Computed formation energy and band gap on the k-point mesh for crystals of space group Cc

For 17 crystals of space group Cc, the formation energy and band gap on the k-point mesh were calculated with PBE+U in VASP and are given in the table. A gap below 0.1 eV counts as zero. The mean atomic mass is fixed by the formula of each crystal.

| crystal | mean atomic mass (u) | formation energy (eV/atom) | gap on the k-point mesh (eV) |
|---|---|---|---|
| Ba2VOF6 | 45.56 | -3.717 | 2.13 |
| Ba2VCrO5 | 50.84 | -2.650 | 1.25 |
| Li4VO4F | 16.17 | -2.630 | 4.05 |
| Ba3SrMn2O6 | 58.79 | -2.626 | 2.36 |
| Ba4MnFeO6 | 63.01 | -2.544 | 2.12 |
| V2NiO3F6 | 26.88 | -2.534 | 1.98 |
| Ba4MnNiO6 | 63.25 | -2.462 | 2.29 |
| Na2CrPtF7 | 38.73 | -2.460 | 0.85 |
| Li5V2O6 | 17.89 | -2.327 | 1.36 |
| Fe3AgF10 | 33.24 | -2.270 | 1.91 |
| V3BiO6 | 45.78 | -2.124 | 1.45 |
| KCrSnO4 | 39.11 | -1.910 | 1.39 |
| Mn3AgO6 | 36.87 | -1.640 | 0.52 |
| Li5MnAg3O6 | 33.95 | -1.524 | 0.46 |
| Na4Eu2SiAs4 | 65.79 | -0.684 | 0.37 |
| FeAg4O3 | 66.92 | -0.489 | 0.32 |
| CoAg4O3 | 67.30 | -0.421 | 0.00 |

Among these crystals, the band gap on the k-point mesh is largest for Li4VO4F (4.05 eV) and smallest for CoAg4O3 (0.00 eV). The formation energy tends to fall as the band gap on the k-point mesh rises across the table. Ba4MnNiO6 and Ba2VCrO5 are one exception to this tendency: Ba4MnNiO6 has the larger band gap on the k-point mesh (2.29 eV against 1.25 eV), yet its formation energy is higher (-2.462 eV/atom against -2.650 eV/atom).